# Calculated mean nearest-neighbour distance, Fermi velocity and formation energy of crystals that contain mercury

The following table gives the mean nearest-neighbour distance, Fermi velocity and formation energy of 11 crystals that contain mercury, as calculated with rev-vdW-DF2 in VASP. Values of the mean atomic mass were taken from the chemical formula and did not come from the calculations.

```
crystal  structure  mean nearest-neighbour distance (Å)  mean atomic mass (u)  mean Fermi velocity (×10⁵ m/s)  formation energy (eV/atom)
HgSnPN       P-6m2                                 2.50                  91.1                           3.583                      1.2289
HgTe2C         R3m                                 2.41                 117.0                           4.488                      0.8777
NiHg2       P4/mmm                                 2.68                 153.3                           5.573                      0.0751
HgS           Cmcm                                 2.68                 116.3                           6.667                      0.0066
Hg2Pt       P4/mmm                                 2.82                 198.8                           8.874                     -0.0148
HgSnTeS       Amm2                                 2.81                 119.7                           7.084                     -0.2103
HgCl     CsCl type                                 3.12                 118.0                           3.966                     -0.2283
HgPbS2        Amm2                                 2.71                 118.0                           3.806                     -0.2815
HgCl     rock salt                                 2.97                 118.0                           5.833                     -0.3241
HgBr     rock salt                                 3.08                 140.2                           6.240                     -0.3383
HgCl2     fluorite                                 2.87                  90.5                           1.793                     -0.4933
```

The formation energy ranged from -0.4933 eV/atom for HgCl2 to 1.2289 eV/atom for HgSnPN. On the whole, the formation energy decreased as the mean nearest-neighbour distance increased, so that crystals with a larger mean nearest-neighbour distance mostly had a lower formation energy. This did not hold for HgCl (CsCl type) and HgCl2. The mean nearest-neighbour distance of HgCl (CsCl type), 3.12 Å, exceeded that of HgCl2, 2.87 Å, but the formation energy of HgCl (CsCl type) was higher, at -0.2283 eV/atom against -0.4933 eV/atom.